This table covers 10 crystals of space group P3m1 that contain tellurium. It shows the formation energy and band gap of each. The values were computed with r2SCAN, using GPAW.

```
crystal      formation energy (eV/atom)  band gap (eV)
Mg3Cd3Te5Se                      −0.842           1.20
Zn4TeSe3                         −0.757           1.05
Pb3TeSeS                         −0.604           0.76
Zn6TeSeS4                        −0.861           0.75
Ge3TeSeS                         −0.112           0.58
Sn3TeSeS                         −0.347           0.28
InTl7Te4                         −0.329           0.22
CdSnPbTe3                        −0.377           0.00
PdTeSe                           −0.328           0.00
InCuTe2                          −0.315           0.00
```

Crystals with a higher formation energy mostly have a smaller band gap. This is a tendency, not a strict rule. An exception: Ge3TeSeS has a formation energy of −0.112 eV/atom, above the −0.377 eV/atom of CdSnPbTe3. Its band gap, 0.58 eV, is larger than the 0.00 eV of CdSnPbTe3. Zn4TeSe3 and Zn6TeSeS4 are also an exception. Zn4TeSe3 has the higher formation energy, with −0.757 eV/atom against −0.861 eV/atom. Yet its band gap is larger, with 1.05 eV against 0.75 eV. The series Ge3TeSeS 0.58 eV, Sn3TeSeS 0.28 eV, Pb3TeSeS 0.76 eV replaces one element by the next in its group. The band gap shows no steady direction.

Not all of these crystals are known to be makeable. Calculations like these cannot decide that. Some exist only on paper.